### Calculated minimum optical phonon frequency and volume per atom for crystals of space group I4/mmm

Below are minimum optical phonon frequency and volume per atom of 13 crystals of space group I4/mmm. All values come from MACE-MPA-0 calculations run in MACE.

| crystal | min. optical phonon at Γ (cm⁻¹) | volume per atom (Å³) |
|---|---|---|
| Ge4SnS5 | -106 | 21.636 |
| CuAuSn | 26 | 18.874 |
| TaNb2 | 139 | 18.298 |
| Mn4CdP4S | -100 | 17.849 |
| Sr3Ru2Br2O5 | -169 | 17.680 |
| Sc2SeO2 | 21 | 14.904 |
| Ti2N2O | 198 | 14.480 |
| HfMn4Al8 | 66 | 14.384 |
| TiMn4Al8 | 52 | 14.172 |
| Al3Ni | 132 | 13.949 |
| NiRu2 | 149 | 13.126 |
| ZrRu2N3 | -281 | 11.281 |
| HfSi2N3 | -390 | 10.535 |

Knowing the minimum optical phonon frequency of a crystal here says little about its volume per atom. The volume per atom spans 10.535 Å³ (HfSi2N3) to 21.636 Å³ (Ge4SnS5).

Any frequency listed below zero is imaginary, which means this form of the structure is not stable.